The values in the table are not measured but calculated: density, band gap and formation energy for 9 crystals that contain calcium, obtained with PBEsol in the unnamed plane-wave code. Unlike the other columns, the mean atomic mass comes straight from the formula and not from the calculations.

\begin{tabular}{lrrrr}
\hline
crystal & density (g/cm³) & band gap (eV) & formation energy (eV/atom) & mean atomic mass (u) \\
\hline
Ca2TiSnO6 (Fm-3m) & 4.68 & 3.24 & -2.6690 & 34 \\
Ba2CaZr3O9 (Cmmm) & 5.66 & 3.19 & -3.3148 & 49 \\
Ca3N2 (R-3c) & 2.78 & 0.83 & -0.8707 & 30 \\
CaZnBiF (P4/nmm) & 6.79 & 0.19 & -1.6133 & 83 \\
Ca3AgAu2Sb2P (Pm) & 7.52 & 0.00 & -0.7876 & 100 \\
CaCuBi (P6\_3mc) & 7.54 & 0.00 & -0.5015 & 104 \\
CaSn3SeS3 (P4/mmm) & 4.91 & 0.00 & -0.8849 & 71 \\
CaVO3 (cubic perovskite) & 4.36 & 0.00 & -2.8237 & 28 \\
CaAgAs (P-62m) & 5.99 & 0.00 & -0.8131 & 74 \\
\hline
\end{tabular}

If we order the crystals by mean atomic mass, the formation energy mostly increases along the list as well. A case that runs against it is Ba2CaZr3O9, whose mean atomic mass of 49 u exceeds the 30 u of Ca3N2, while its formation energy of −3.3148 eV/atom is lower than the value for Ca3N2, −0.8707 eV/atom.

Keep in mind that these calculations cannot show whether every crystal listed can actually be made, and some are known only on paper.